PET-OMat-S calculations with UPET were performed for 11 crystals that contain antimony, and the resulting bulk modulus and volume per atom are given in the table.

<table>
<tr><th>crystal</th><th>structure</th><th>bulk modulus (GPa)</th><th>volume per atom (Å³)</th></tr>
<tr><td>BiSb3Te4Se2</td><td>Cm</td><td>12.53</td><td>33.6</td></tr>
<tr><td>InAlSb2</td><td>P3m1</td><td>42.48</td><td>33.3</td></tr>
<tr><td>GaIn2AuSb4</td><td>R3m</td><td>41.34</td><td>33.1</td></tr>
<tr><td>InAuSb2</td><td>R3m</td><td>43.41</td><td>32.9</td></tr>
<tr><td>In4SbAs3</td><td>Pmm2</td><td>44.64</td><td>31.3</td></tr>
<tr><td>MgSnSbP</td><td>I2_12_12_1</td><td>41.58</td><td>30.2</td></tr>
<tr><td>Ce2GaSb4As</td><td>Cmmm</td><td>58.44</td><td>25.0</td></tr>
<tr><td>Zr4Co4Sb3P</td><td>P-43m</td><td>127.05</td><td>18.0</td></tr>
<tr><td>Ni2SbAs</td><td>P-6m2</td><td>116.34</td><td>16.0</td></tr>
<tr><td>Al2Ni4BiSb</td><td>Pm</td><td>114.76</td><td>15.3</td></tr>
<tr><td>GaCu6Sb</td><td>Pmm2</td><td>104.92</td><td>13.7</td></tr>
</table>

Among the crystals listed, BiSb3Te4Se2 exhibits the largest volume per atom, at 33.6 Å³, while GaCu6Sb exhibits the smallest, at 13.7 Å³. A higher bulk modulus is generally accompanied by a smaller volume per atom, although the trend is not strict. This tendency is not followed by Zr4Co4Sb3P and GaCu6Sb. Although the bulk modulus of Zr4Co4Sb3P is higher (127.05 GPa against 104.92 GPa), its volume per atom of 18.0 Å³ is larger than the 13.7 Å³ of GaCu6Sb. When the crystals are divided according to whether they contain indium, mean volumes per atom of 32.6 Å³ (for the 4 that do) and 21.7 Å³ (for the others) are obtained.